The table below lists the density of states near the Fermi level and mean nearest-neighbour distance of 7 crystals of space group P-3m1, calculated at the rSCAN level with VASP 6.6.1. The mean atomic mass given in the table follows from the composition alone and does not depend on the calculations.

```
crystal,mean atomic mass (u),DOS within 0.2 eV of the Fermi level (states/eV per atom),mean nearest-neighbour distance (Å)
HfPdTe4,132.55,0.278,2.791
ScTa,112.95,1.095,3.012
MgSc2C2,27.65,0.046,2.347
TiTa,114.41,1.327,2.873
Fe3Co2Ni,57.35,1.143,2.445
HfTa,179.72,1.389,3.024
ZrTa,136.09,1.531,2.990
```

In general, a higher mean atomic mass goes along with a higher density of states near the Fermi level in this set. This trend does not hold for every pair, however. Of HfPdTe4 and Fe3Co2Ni, HfPdTe4 has the higher mean atomic mass (132.55 u against 57.35 u), yet its density of states near the Fermi level (0.278 states/eV per atom) is lower than that of Fe3Co2Ni (1.143 states/eV per atom). In the series TiTa 1.327 states/eV per atom, ZrTa 1.531 states/eV per atom, HfTa 1.389 states/eV per atom, in which a single element is replaced by the next one down its group, the density of states near the Fermi level does not change monotonically.